Films with (0001) faces: minimum direct gap, ionisation energy and electron affinity

Calculations with PBE, run in GPAW 26.7.0 with local orbitals, provide the minimum direct gap, ionisation energy and electron affinity of the 6 films with (0001) faces in the table below. PBEsol provides the relaxed crystal structures that these calculations start from.

| crystal | crystal structure | film | minimum direct gap (eV) | ionisation energy (eV) | electron affinity (eV) |
|---|---|---|---|---|---|
| CaCd2Sb2(0001) | – | 8 Å, Cd at the surface | 0.76 | 4.138 | 3.4 |
| CaZn2Sb2(0001) | – | 8 Å, Zn at the surface | 0.32 | 5.097 | 4.8 |
| CaMg2Sb2(0001) | – | 8 Å, Mg at the surface | 1.70 | 4.044 | 2.6 |
| TiZnO3(0001) | R-3 | 9.2 Å | 3.22 | 6.467 | 3.3 |
| Ge3N4(0001) | P6_3/m | 7.7 Å | 0.81 | 5.783 | 5.0 |
| In2O3(0001) | R-3c | 4.8 Å | 1.26 | 5.666 | 4.4 |

Of all entries, Ge3N4(0001) has the largest electron affinity, at 5.0 eV, and CaMg2Sb2(0001) the smallest electron affinity, at 2.6 eV. Crystals with a larger electron affinity mostly have a smaller minimum direct gap. The tendency does not hold for TiZnO3(0001) and CaMg2Sb2(0001). Although TiZnO3(0001) has a larger electron affinity (3.3 eV against 2.6 eV), its minimum direct gap is larger than that of CaMg2Sb2(0001) (3.22 eV against 1.70 eV).